Mean nearest-neighbour distance and surface energy of films that contain palladium

Below are the mean nearest-neighbour distance and surface energy for 20 films that contain palladium. All values were calculated with EAM using LAMMPS 22 Jul 2025.

| crystal | crystal structure | film | mean nearest-neighbour distance (Å) | surface energy (J/m²) |
|---|---|---|---|---|
| Ta8Pd(100) | I4/mmm | 14.4 Å | 2.80 | 2.538 |
| Pd2Pt7(0001) | P-31m | 13.5 Å | 2.72 | 2.424 |
| PdPt(11-20) | R-3m | 7.0 Å | 2.64 | 2.207 |
| PdPt2(110) | I4/mmm | 5.9 Å | 2.68 | 2.066 |
| Pd3Pt2(100) | C2/m | 12.1 Å | 2.68 | 1.987 |
| Co4Pd(010) | Immm | 5.3 Å | 2.51 | 1.975 |
| Ni4Pd(100) | C2/m | 3.6 Å | 2.45 | 1.902 |
| CoPd(11-20) | R-3m | 8.0 Å | 2.55 | 1.898 |
| CoNiPd(11-20) | P3m1 | 5.3 Å | 2.49 | 1.881 |
| FeNi4Pd2(100) | C2/m | 4.2 Å | 2.50 | 1.854 |
| FePd(11-20) | R-3m | 9.5 Å | 2.59 | 1.814 |
| FeCoPd(100) | I4mm | 5.6 Å | 2.49 | 1.786 |
| FeNi2Pd(100) | I4/mmm | 3.6 Å | 2.51 | 1.741 |
| Fe3CoNiPd(010) | Amm2 | 5.6 Å | 2.51 | 1.725 |
| TaPd3(100) | I4/mmm | 7.9 Å | 2.69 | 1.630 |
| Ni2Pd(001) | C2/c | 4.2 Å | 2.51 | 1.569 |
| AuPd(11-20) | R-3m | 9.8 Å | 2.71 | 1.431 |
| Pd2Pt(0001) | P-3m1 | 6.7 Å | 2.74 | 1.230 |
| AgAu3Pd2(100) | C2/m | 6.9 Å | 2.76 | 1.104 |
| Au3Pd(100) | C2/m | 14.1 Å | 2.79 | 1.050 |

Of all the crystals listed, Ta8Pd(100) has the highest surface energy (2.538 J/m²) and Au3Pd(100) the lowest (1.050 J/m²). Comparing the mean nearest-neighbour distance with the surface energy does not reveal any clear pattern here. Splitting the table, the 3 crystals that contain gold give a mean surface energy of 1.195 J/m² and the remaining ones 1.896 J/m². Take Pd2Pt7(0001) (mean nearest-neighbour distance 2.72 Å, surface energy 2.424 J/m²) and AuPd(11-20) (mean nearest-neighbour distance 2.71 Å, surface energy 1.431 J/m²): nearly the same mean nearest-neighbour distance, but clearly different surface energy.